Calculations with PBEsol, carried out in the unnamed code, provide the lattice parameter b and product of resistivity and mean free path of the 11 crystals of space group Pmma listed below.

```
crystal  b (Å)  resistivity × mean free path (×10⁻¹⁶ Ω m²)
TiIn     2.996                                       12.98
TiAl     2.837                                       11.59
PtSi     2.833                                       11.14
NbIr     2.819                                        6.83
IrW      2.756                                        7.30
IrMo     2.745                                        6.67
ZnCu     2.720                                        7.11
PtMo     2.718                                        9.07
AlCu     2.702                                       15.03
AgMo     2.662                                        8.33
TiCu     2.647                                        7.76
```

Within this set of crystals, the lattice parameter b shows no evident dependence on the product of resistivity and mean free path. The 3 crystals that contain iridium have a mean product of resistivity and mean free path of 6.93 ×10⁻¹⁶ Ω m², compared with 10.38 ×10⁻¹⁶ Ω m² for the remaining crystals.